Crystals of space group Cm and their effective hole mass and volume per atom

What follows is a table of 17 crystals of space group Cm with their effective hole mass and volume per atom. None of the values is measured. All were calculated at the PBE level using Quantum ESPRESSO.

| crystal | hole mass (mₑ) | volume per atom (Å³) |
|---|---|---|
| MgZnCd2Te4 | 0.22 | 34.14 |
| CsK3Se6 | 1.90 | 33.82 |
| AlGa2InSe6 | 0.82 | 26.31 |
| La4S5O | 0.73 | 25.83 |
| Al4SbAs2P | 0.24 | 24.34 |
| Al5InAs5P | 0.23 | 23.95 |
| Al4As3P | 0.25 | 22.85 |
| Y2ScNbO7 | 2.67 | 16.06 |
| ZrSiN2O | 1.39 | 14.58 |
| Zr2HfTiO8 | 3.51 | 13.73 |
| TiSiN2O | 1.39 | 13.33 |
| Zn4CdO5 | 0.23 | 13.12 |
| AlB5P6 | 0.30 | 13.11 |
| Sc3AlGa2N6 | 0.80 | 12.74 |
| MgZnO2 | 0.87 | 12.26 |
| MnSiCO | 1.19 | 11.31 |
| MgBeO2 | 1.18 | 9.46 |

Of all the crystals listed, MgZnCd2Te4 has the largest volume per atom (34.14 Å³) and MgBeO2 the smallest (9.46 Å³). We see no systematic link between the effective hole mass and the volume per atom among these crystals. If we separate out the 9 crystals that contain oxygen, their mean volume per atom is 14.41 Å³, against 23.91 Å³ for the rest.